### Change in volume per atom and distance to the site's neighbours for a set of point defects in crystals that contain magnesium

This table lists 11 point defects in crystals that contain magnesium with their change in volume per atom and distance to the site's neighbours. All values were calculated with PBE in Quantum ESPRESSO 7.5.

<table>
<tr><th>crystal</th><th>crystal structure</th><th>defect</th><th>change in volume (%)</th><th>mean distance to neighbours (Å)</th></tr>
<tr><td>Mg4ZnO5</td><td>C2/m</td><td>Cl-doped, cell of 30 atoms</td><td>7.3</td><td>2.426</td></tr>
<tr><td>MgCuPI</td><td>Pmm2</td><td>25% Te</td><td>4.6</td><td>2.707</td></tr>
<tr><td>MgZn3O4</td><td>P3m1</td><td>16.7% In</td><td>4.6</td><td>2.218</td></tr>
<tr><td>Mg2ZnCdO4</td><td>P4mm</td><td>Sb-doped, cell of 32 atoms</td><td>4.2</td><td>2.333</td></tr>
<tr><td>Mg2SiSnN4</td><td>I-4</td><td>Bi-doped, cell of 32 atoms</td><td>4.0</td><td>2.386</td></tr>
<tr><td>MgSe</td><td>rock salt</td><td>I-doped, cell of 54 atoms</td><td>1.9</td><td>2.996</td></tr>
<tr><td>MgAl3B8</td><td>P6/mmm</td><td>In-doped, cell of 48 atoms</td><td>1.4</td><td>2.564</td></tr>
<tr><td>MgZn5O6</td><td>P-3m1</td><td>6.67% Al</td><td>0.7</td><td>1.972</td></tr>
<tr><td>MgCd3S4</td><td>P-43m</td><td>P-doped, cell of 32 atoms</td><td>0.2</td><td>2.522</td></tr>
<tr><td>Mg3Zn2CdO6</td><td>P3m1</td><td>Fe-doped, cell of 36 atoms</td><td>0.1</td><td>1.977</td></tr>
<tr><td>MgTlH3</td><td>cubic perovskite</td><td>Cd-doped, cell of 40 atoms</td><td>-1.6</td><td>2.815</td></tr>
</table>

The largest distance to the site's neighbours in the table belongs to I-doped MgSe, at 2.996 Å, and the smallest to MgZn5O6 with 6.67% Al, at 1.972 Å. Knowing the distance to the site's neighbours of a crystal here says little about its change in volume per atom. Of the entries, 5 contain oxygen. Their mean distance to the site's neighbours is 2.185 Å, while the remaining crystals average 2.665 Å.